# Results of a calculation of density, formation energy and mean nearest-neighbour distance for crystals that contain oxygen

Collected here are the density, formation energy and mean nearest-neighbour distance of 10 crystals that contain oxygen. None of the values is taken from experiment, since each was obtained in an r2SCAN calculation with VASP.

| crystal | density (g/cm³) | formation energy (eV/atom) | mean nearest-neighbour distance (Å) |
|---|---|---|---|
| Ti3SbO2 (P-3m1) | 6.37 | −1.707 | 2.269 |
| RbTa2O5 (Cmmm) | 8.60 | −2.845 | 2.109 |
| LaAl2SbO6 (I-42m) | 6.40 | −2.904 | 2.009 |
| Si3GeO8 (Fmm2) | 2.15 | −2.691 | 1.613 |
| HfO2 (Fd-3m) | 3.91 | −3.526 | 1.936 |
| MgBi2O6 (Cmmm) | 7.69 | −1.367 | 2.074 |
| BaSrTiSnO6 (F-43m) | 6.18 | −2.981 | 2.155 |
| YSc2TiO6 (R32) | 4.37 | −3.467 | 2.012 |
| Ba2NbFeO6 (Fm-3m) | 6.46 | −2.893 | 2.180 |
| Li2O (rutile) | 1.77 | −1.969 | 1.889 |

Across this table, the formation energy and the density show no clear relation to each other. The formation energy of MgBi2O6, −1.367 eV/atom, is the highest in the set, whereas that of HfO2, −3.526 eV/atom, is the lowest.